Calculated phonon-limited resistivity at 300 K and c-axis Drude plasma energy across crystals of three elements

In what follows, 13 crystals of three elements are compared by their phonon-limited resistivity at 300 K and c-axis Drude plasma energy, all calculated with r2SCAN in the unnamed plane-wave code.

| crystal | resistivity from phonons at 300 K (μΩ cm) | c-axis Drude plasma energy (eV) |
|---|---|---|
| InAg2Au (P-6m2) | 8 | 7.242 |
| TaW2Mo (P4/mmm) | 4 | 6.921 |
| Ta2WMo3 (P4/mmm) | 4 | 6.781 |
| SrGa2Ag3 (P6/mmm) | 32 | 6.716 |
| VW2N3 (R32) | 18 | 6.584 |
| WMoB (P3m1) | 12 | 6.534 |
| InNi2Cu (P4/mmm) | 8 | 5.573 |
| VMoC2 (P-3m1) | 46 | 4.763 |
| HfV2C3 (P-3m1) | 84 | 3.529 |
| Hf2TiC3 (I4/mmm) | 21 | 3.468 |
| Ti2AlW (P4/mmm) | 25 | 3.396 |
| NbVN2 (P3m1) | 87 | 3.323 |
| BaMgGa3 (I-4m2) | 34 | 3.306 |

As a rule, the phonon-limited resistivity at 300 K tends to be lower where the c-axis Drude plasma energy is higher. One exception is SrGa2Ag3: its c-axis Drude plasma energy is higher than that of InNi2Cu (6.716 eV against 5.573 eV), yet its phonon-limited resistivity at 300 K, 32 μΩ cm, is higher than that of InNi2Cu, 8 μΩ cm. In the comparison of VMoC2 with Ti2AlW, the tendency is also broken. Here VMoC2 shows the higher c-axis Drude plasma energy, 4.763 eV as opposed to 3.396 eV, but a phonon-limited resistivity at 300 K of 46 μΩ cm that is higher than the 25 μΩ cm of Ti2AlW. Averaged over the 4 crystals that contain vanadium, the phonon-limited resistivity at 300 K comes to 59 μΩ cm, while the others average 16 μΩ cm.